Here we collect the Poisson's ratio, density, bulk modulus and mean nearest-neighbour distance of 6 crystals that contain yttrium. The values come from calculations with HISS, run in the unnamed plane-wave code.

```
crystal,Poisson's ratio,density (g/cm³),bulk modulus (GPa),mean nearest-neighbour distance (Å)
Y3AlO (Pm-3m),0.243,4.9,91.42,2.55
Y2C (R-3m),0.252,4.6,73.14,2.49
Y3InO (Pm-3m),0.259,6.1,88.41,2.58
Y3GaO (Pm-3m),0.260,5.7,92.23,2.53
GdYSc2O6 (Pmn2_1),0.282,5.8,185.97,2.11
Y2C3N6 (C2/m),0.306,3.6,112.87,1.41
```

In this table, the Poisson's ratio of Y2C3N6 is the highest, at 0.306. That of Y3AlO is the lowest, at 0.243. In most cases, a higher Poisson's ratio comes with a higher bulk modulus. An exception is Y2C. Its Poisson's ratio of 0.252 is higher than the 0.243 of Y3AlO. Its bulk modulus of 73.14 GPa is lower than the 91.42 GPa of Y3AlO.